The table lists the mean nearest-neighbour distance, density and minimum direct gap of 10 crystals of three elements, calculated with rev-vdW-DF2 in CP2K. The values of mean atomic mass derive from the composition, not from the calculations.

```
crystal            mean nearest-neighbour distance (Å)  density (g/cm³)  mean atomic mass (u)  minimum direct gap (eV)
Al2AsP (Pmn2_1)                                 2.4048            3.001                  40.0                      1.5
Sr2ZnAs2 (I4/mmm)                               2.6369            4.037                  78.1                      0.5
SrSnS3 (R3m)                                    2.8001            4.057                  60.5                      0.6
Ga2InP3 (Imm2)                                  2.4108            4.262                  57.9                      0.9
Ti3GeO8 (Cmmm)                                  1.9381            4.601                  28.7                      1.4
ZrSiO4 (Cmmm)                                   1.8602            4.841                  30.6                      1.4
Ge5SnN8 (I-4)                                   1.8819            5.719                  42.4                      1.2
Sr2PdO3 (Immm)                                  2.1822            5.987                  54.9                      0.5
Ga2InN3 (Imm2)                                  2.0021            6.254                  49.4                      0.5
HfTiC2 (R3m)                                    2.0692            7.185                  62.6                      0.3
```

Of all entries, the minimum direct gap is largest for Al2AsP, at 1.5 eV, and smallest for HfTiC2, at 0.3 eV. The table shows mean atomic mass and minimum direct gap moving in opposite directions: where the mean atomic mass is higher, the minimum direct gap is mostly smaller. The tendency does not hold for SrSnS3 compared with Sr2PdO3. Although the mean atomic mass of SrSnS3 is higher, 60.5 u as opposed to 54.9 u, its minimum direct gap of 0.6 eV is larger than the 0.5 eV of Sr2PdO3. A mean minimum direct gap of 0.5 eV is found for the 3 entries that contain strontium, as against 1.0 eV for the others.